## Results: formation energy and band gap of crystals that contain chlorine

For 11 crystals that contain chlorine, we calculated the formation energy and band gap with r2SCAN in GPAW 26.7.0, and the results are collected below. The mean atomic mass is not a calculated result. It follows directly from the chemical formula.

| crystal | formation energy (eV/atom) | mean atomic mass (u) | band gap (eV) |
|---|---|---|---|
| Au5Cl4F (I4/mmm) | -0.07 | 115 | 1.2 |
| Pd2Sb2PCl (P2_1) | -0.38 | 87 | 0.0 |
| Tl2SnCl6 (Fm-3m) | -1.24 | 82 | 3.0 |
| CdCl2 (rutile) | -1.35 | 61 | 3.2 |
| K2InAuCl6 (Fm-3m) | -1.44 | 60 | 0.0 |
| K2SnCl6 (P2_1/c) | -1.73 | 46 | 3.4 |
| Cs2NaSbCl6 (Fm-3m) | -1.80 | 62 | 3.4 |
| K2YAuCl6 (Fm-3m) | -1.92 | 58 | 2.6 |
| Li2BrCl (P3m1) | -1.94 | 32 | 5.8 |
| Cs2LiLaCl6 (Fm-3m) | -2.46 | 62 | 5.3 |
| CaCl2 (rutile) | -2.74 | 37 | 5.9 |

There is a general tendency here: where the formation energy is higher, the band gap is usually smaller. This does not hold for Tl2SnCl6 and K2InAuCl6. The formation energy of Tl2SnCl6 is higher (-1.24 eV/atom against -1.44 eV/atom), but its band gap of 3.0 eV is larger than the 0.0 eV of K2InAuCl6. CdCl2 and K2YAuCl6 go against the tendency as well. With -1.35 eV/atom, CdCl2 has the higher formation energy (the figure for K2YAuCl6 is -1.92 eV/atom), but at 3.2 eV its band gap is larger than that of K2YAuCl6, 2.6 eV.